We consider 17 crystals of space group Imm2. Their band gaps, given in the table, are results of PBE calculations carried out in GPAW with local orbitals. The crystal structures used here had previously been relaxed with PBEsol. Unlike the other columns, the mean atomic mass is not calculated but obtained from the formula of each crystal.

```json
[
  {"crystal": "MgZn2S3", "mean atomic mass (u)": 41.9, "band gap (eV)": 2.53},
  {"crystal": "Zn2BeTe3", "mean atomic mass (u)": 87.1, "band gap (eV)": 1.99},
  {"crystal": "AlGa2P3", "mean atomic mass (u)": 43.2, "band gap (eV)": 1.66},
  {"crystal": "MgZn2Te3", "mean atomic mass (u)": 89.6, "band gap (eV)": 1.59},
  {"crystal": "SiGe2SnO8", "mean atomic mass (u)": 35.0, "band gap (eV)": 1.57},
  {"crystal": "Al2GaAs3", "mean atomic mass (u)": 58.1, "band gap (eV)": 1.45},
  {"crystal": "BeCd2Te3", "mean atomic mass (u)": 102.8, "band gap (eV)": 1.32},
  {"crystal": "Al2InAs3", "mean atomic mass (u)": 65.6, "band gap (eV)": 1.12},
  {"crystal": "Al3SbAs2", "mean atomic mass (u)": 58.8, "band gap (eV)": 1.10},
  {"crystal": "AlGa2As3", "mean atomic mass (u)": 65.2, "band gap (eV)": 0.99},
  {"crystal": "Al2BAs3", "mean atomic mass (u)": 48.3, "band gap (eV)": 0.74},
  {"crystal": "Si9Ge", "mean atomic mass (u)": 32.5, "band gap (eV)": 0.58},
  {"crystal": "AlGa2Sb3", "mean atomic mass (u)": 88.6, "band gap (eV)": 0.55},
  {"crystal": "Si9Sn", "mean atomic mass (u)": 37.1, "band gap (eV)": 0.26},
  {"crystal": "NbV2WSe8", "mean atomic mass (u)": 84.2, "band gap (eV)": 0.00},
  {"crystal": "TaNbSb2", "mean atomic mass (u)": 129.3, "band gap (eV)": 0.00},
  {"crystal": "NbV2WS8", "mean atomic mass (u)": 52.9, "band gap (eV)": 0.00}
]
```

The series AlGa2P3 1.66 eV, AlGa2As3 0.99 eV, AlGa2Sb3 0.55 eV differs only in one element, taken from successive rows of the same group. Along it, the band gap decreases throughout. For these crystals, knowing the band gap tells us little about the mean atomic mass. Band gaps calculated with PBE are usually smaller than measured ones.